Each row gives one of 9 point defects in crystals that contain indium, with the change in volume per atom and distance to the site's neighbours calculated with LDA in SIESTA.

<table>
<tr><th>crystal</th><th>crystal structure</th><th>defect</th><th>change in volume (%)</th><th>mean distance to neighbours (Å)</th></tr>
<tr><td>GaIn3N4</td><td>P-43m</td><td>Zn-doped, cell of 32 atoms</td><td>0.2</td><td>2.027</td></tr>
<tr><td>InN</td><td>zinc blende</td><td>Cd-doped, cell of 32 atoms</td><td>0.1</td><td>2.213</td></tr>
<tr><td>InP</td><td>zinc blende</td><td>Ir-doped, cell of 32 atoms</td><td>−1.9</td><td>2.263</td></tr>
<tr><td>GaIn2N3</td><td>P3m1</td><td>25% Pb</td><td>4.2</td><td>2.277</td></tr>
<tr><td>InSe</td><td>R3m</td><td>25% Ir</td><td>−7.8</td><td>2.476</td></tr>
<tr><td>InAs</td><td>zinc blende</td><td>Ag-doped, cell of 32 atoms</td><td>−1.0</td><td>2.514</td></tr>
<tr><td>InAlSb2</td><td>P3m1</td><td>25% Zn</td><td>−3.1</td><td>2.613</td></tr>
<tr><td>GaInSbP</td><td>Pmm2</td><td>25% Te</td><td>1.7</td><td>2.791</td></tr>
<tr><td>In2Au2BiSb</td><td>P-4m2</td><td>12.5% Sn</td><td>0.4</td><td>2.839</td></tr>
</table>

The largest distance to the site's neighbours is found for In2Au2BiSb with 12.5% Sn and the smallest for Zn-doped GaIn3N4, with 2.839 Å and 2.027 Å. Across these crystals, the change in volume per atom gives no clear guide to the distance to the site's neighbours. For the 3 crystals that contain antimony, the mean distance to the site's neighbours comes to 2.748 Å. For the others it comes to 2.295 Å.